The table lists the Debye temperature, volume per atom, shear modulus and density of 8 crystals that contain arsenic. All values were calculated with PET-MAD-S 1.6 in UPET 0.3.1.

```
crystal,structure,elastic Debye temperature (K),volume per atom (Å³),shear modulus (GPa),density (g/cm³)
Ba2Ag2BiAs,P-6m2,203.34,30.6,26.00,7.01
In6AsP5,C222,272.20,26.2,28.68,4.86
Al2GaSbAs2,I-4m2,319.59,25.0,34.89,4.38
Ga2InAs3,P3m1,285.37,24.7,33.85,5.37
Al3In2As3P2,Imm2,337.01,24.0,35.57,4.14
Ga2InAsP2,P3m1,332.67,22.9,38.53,4.74
CaCuAs,I4_1md,327.99,20.2,35.62,4.89
Ga5AsN4,I-4m2,470.06,13.2,67.29,6.04
```

Crystals with a larger volume per atom mostly have a lower shear modulus. Compare Al2GaSbAs2 with Ga2InAs3. The volume per atom is larger for Al2GaSbAs2 (25.0 Å³ against 24.7 Å³). The shear modulus is higher for Al2GaSbAs2 (34.89 GPa against 33.85 GPa). This runs against the tendency. Ga5AsN4 has the highest shear modulus in the table, at 67.29 GPa. Ba2Ag2BiAs has the lowest, at 26.00 GPa.